### Computed density of states near the Fermi level and maximum atomic spin moment for films that contain platinum

The table below lists the density of states near the Fermi level and maximum atomic spin moment of 19 films that contain platinum, all calculated with PBEsol in VASP 6.6.1.

```
crystal         crystal structure                     film  DOS within 0.2 eV of the Fermi level (states/eV per atom)  max. spin moment of an atom (μB)
MnPtSb(110)          half-Heusler                   10.9 Å                                                       0.37                              3.91
MnAl2Pt3(110)                   –  13 Å, Mn at the surface                                                       0.49                              3.94
Fe2CoPt(110)                 Pmmm                    6.3 Å                                                       0.83                              2.93
VPtSi(110)           half-Heusler                    6.1 Å                                                       0.83                              1.24
Fe3Ni2Pt3(111)                  –   8 Å, Pt at the surface                                                       0.84                              2.71
FePt2Mo(110)               P4/mmm                    3.8 Å                                                       0.88                              2.98
MnFeCoPt(110)                P4mm                    8.0 Å                                                       0.90                              3.82
MnPt3(111)                      –   9 Å, Mn at the surface                                                       0.99                              3.90
Co4Pd2Pt(100)                   –  10 Å, Pt at the surface                                                       1.11                              1.91
VPt3(100)                  I4/mmm                    5.8 Å                                                       1.15                              1.60
Fe6PdPt(111)                    –   8 Å, Pd at the surface                                                       1.17                              2.80
MnCoPt2(110)                    –   8 Å, Mn at the surface                                                       1.18                              3.87
AlCo2Pt(110)                 Pmmm                    6.4 Å                                                       1.29                              1.44
Co2PdPt(001)                    –   9 Å, Pd at the surface                                                       1.30                              1.95
Ni2CuPt(001)                    –   8 Å, Pt at the surface                                                       1.42                              0.36
Co4Pt2Rh3(001)                  –  12 Å, Pt at the surface                                                       1.47                              1.75
CoNiPtRu(110)                P4mm                    3.7 Å                                                       1.51                              1.56
Ni2Pt(110)                      –   8 Å, Pt at the surface                                                       1.71                              0.71
NiPt(11-20)                  R-3m                    5.4 Å                                                       1.83                              0.90
```

Crystals with a higher density of states near the Fermi level tend to have a smaller maximum atomic spin moment, though not necessarily without exceptions. One exception is given by MnCoPt2(110) and VPtSi(110): the density of states near the Fermi level is higher for MnCoPt2(110) (1.18 states/eV per atom) than for VPtSi(110) (0.83 states/eV per atom), while the maximum atomic spin moment is larger for MnCoPt2(110) (3.87 μB) than for VPtSi(110) (1.24 μB).

At the top end of the maximum atomic spin moment values sits MnAl2Pt3(110) with 3.94 μB. At the bottom end is Ni2CuPt(001) with 0.36 μB. Averaged over the 5 crystals that contain manganese, the maximum atomic spin moment is 3.89 μB. For the remaining crystals it is 1.77 μB.